The table below holds 15 crystals that contain oxygen. Its columns give the densities of states near the Fermi level. The values come from calculations with WC in Quantum ESPRESSO. Structure relaxation was done separately, with r2SCAN. The mean atomic mass is not a calculated result. It follows directly from the formula. Not every crystal in this list is known to be makeable. Calculations of this kind do not settle that. A few exist only on paper.

```
crystal    structure  DOS within 0.2 eV of the Fermi level (states/eV per atom)  mean atomic mass (u)
NbO2          rutile                                                       0.49                  41.6
Pt2PbO3         Cmmm                                                       0.48                 107.6
RbV2SbO6       I-42m                                                       0.45                  40.5
TaO2        P4_2/mnm                                                       0.41                  71.0
SrLaNb2O6      I-42m                                                       0.37                  50.8
Sr2NbSnO6     P4/mmm                                                       0.35                  48.3
RbLaV2O6       Fm-3m                                                       0.34                  42.2
WO2           rutile                                                       0.32                  71.9
SrLaTi2O6      I-42m                                                       0.28                  41.8
BaSrNb2O6     P4/mmm                                                       0.26                  50.7
In2NiO4       I4/mmm                                                       0.25                  50.3
La2AsO2       I4/mmm                                                       0.23                  76.9
Sr2TiNbO6     P4/mmm                                                       0.19                  41.2
NbSnPb2O6       P4mm                                                       0.14                  72.2
In2CdGeO6      P-6m2                                                       0.08                  51.1
```

The density of states near the Fermi level is highest for NbO2 (0.49 states/eV per atom). It is lowest for In2CdGeO6 (0.08 states/eV per atom). Compare the density of states near the Fermi level with the mean atomic mass. No clear pattern connects the two in this table.